**Computed formation energy, lattice parameter a and density for crystals of the Cu3Au type that contain palladium**

For 11 crystals of the Cu3Au type that contain palladium, the formation energy, lattice parameter a and density come from calculations with PET-OMat-S in UPET. The table collects them.

| crystal | formation energy (eV/atom) | a (Å) | density (g/cm³) |
|---|---|---|---|
| V3Pd | 0.0164 | 3.828 | 7.7 |
| CoPd3 | 0.0372 | 3.863 | 10.9 |
| PdIr3 | 0.1734 | 3.886 | 19.3 |
| YPd3 | −0.8682 | 4.126 | 9.7 |
| LiPd3 | −0.2773 | 3.876 | 9.3 |
| CuPd3 | −0.0776 | 3.871 | 11.0 |
| ScPd3 | −0.8491 | 4.007 | 9.4 |
| Fe3Pd | 0.0675 | 3.725 | 8.8 |
| MnPd3 | −0.2515 | 3.920 | 10.3 |
| LaPd3 | −0.8085 | 4.230 | 10.1 |
| AuPd3 | −0.0656 | 3.994 | 13.5 |

- Crystals with a higher formation energy mostly have a smaller lattice parameter a.
- PdIr3 and V3Pd break the tendency. With 0.1734 eV/atom, PdIr3 has a higher formation energy than V3Pd, which has 0.0164 eV/atom. Yet the lattice parameter a of PdIr3, 3.886 Å, is larger than that of V3Pd, 3.828 Å.
- AuPd3 and LiPd3 form one more exception. The formation energy is higher for AuPd3 (−0.0656 eV/atom) than for LiPd3 (−0.2773 eV/atom). The lattice parameter a, however, is larger for AuPd3. It is 3.994 Å, compared with 3.876 Å for LiPd3.
- The lattice parameter a is largest for LaPd3 (4.230 Å) and smallest for Fe3Pd (3.725 Å).
- Consider the series ScPd3 4.007 Å, YPd3 4.126 Å, LaPd3 4.230 Å. One element moves down its group, and the lattice parameter a goes up each time.